For 10 crystals that contain selenium, band gap and volume per atom were computed at the PBEsol level using VASP 6.6.1 and are summarized in the table.

```
crystal               band gap (eV)  volume per atom (Å³)
Hg3TeSe2 (P3m1)               0.000                30.874
Mg2Zn2Te3Se (Fmm2)            1.435                28.897
Mg4Sb2Se (P4/mmm)             0.000                26.440
Mg6TeSeS4 (P3)                2.610                24.638
BeCdSe2 (P-4m2)               1.477                22.037
Mg4TeSe2S (P2/m)              0.835                20.924
HfRuSe4 (P4/mmm)              0.000                20.071
HfCrCuSe4 (P2/m)              0.000                19.478
HfSeO (half-Heusler)          0.904                16.983
Co3Si2SeS (R3m)               0.000                12.772
```

No correlation between volume per atom and band gap can be identified from these values. Hg3TeSe2 has the largest volume per atom in the table (30.874 Å³), and Co3Si2SeS has the smallest volume per atom (12.772 Å³). For the subset of 4 crystals that contain tellurium, the mean volume per atom is 26.333 Å³. For the remaining crystals it is 19.630 Å³.